Crystals of two elements: density of states near the Fermi level and Fermi velocity

The table below lists the density of states near the Fermi level and Fermi velocity of 11 crystals of two elements. All values were calculated with PBE in FLEUR MaX-R8.1. The crystal structures used here had been relaxed beforehand with a different method, PBEsol.

<table>
<tr><th>crystal</th><th>structure</th><th>DOS within 0.2 eV of the Fermi level (states/eV per atom)</th><th>mean Fermi velocity (×10⁵ m/s)</th></tr>
<tr><td>TmMg3</td><td>Cu3Au type</td><td>3.592</td><td>1.23</td></tr>
<tr><td>Cr2Tl</td><td>I4/mmm</td><td>0.908</td><td>3.02</td></tr>
<tr><td>PdPt</td><td>R-3m</td><td>1.806</td><td>3.51</td></tr>
<tr><td>Nb2B</td><td>CdI2 type</td><td>0.661</td><td>3.90</td></tr>
<tr><td>CuW</td><td>Pmma</td><td>0.604</td><td>4.60</td></tr>
<tr><td>ZnSe</td><td>rock salt</td><td>0.278</td><td>4.84</td></tr>
<tr><td>AuPt</td><td>P4/mmm</td><td>0.798</td><td>5.16</td></tr>
<tr><td>LaPt</td><td>Cmcm</td><td>0.707</td><td>5.49</td></tr>
<tr><td>YB2</td><td>P6/mmm</td><td>0.322</td><td>6.03</td></tr>
<tr><td>SiGe2</td><td>I4/mmm</td><td>0.428</td><td>11.99</td></tr>
<tr><td>SnP</td><td>I4mm</td><td>0.248</td><td>13.58</td></tr>
</table>

The density of states near the Fermi level ranges from 0.248 states/eV per atom for SnP up to 3.592 states/eV per atom for TmMg3. In most cases, a crystal with a higher Fermi velocity has a lower density of states near the Fermi level. An exception is AuPt: its Fermi velocity is higher than that of Nb2B (5.16 ×10⁵ m/s against 3.90 ×10⁵ m/s), yet its density of states near the Fermi level is higher (0.798 states/eV per atom against 0.661 states/eV per atom). A further exception is LaPt. Its Fermi velocity is higher than that of CuW (5.49 ×10⁵ m/s compared with 4.60 ×10⁵ m/s), yet its density of states near the Fermi level (0.707 states/eV per atom) is higher than that of CuW (0.604 states/eV per atom).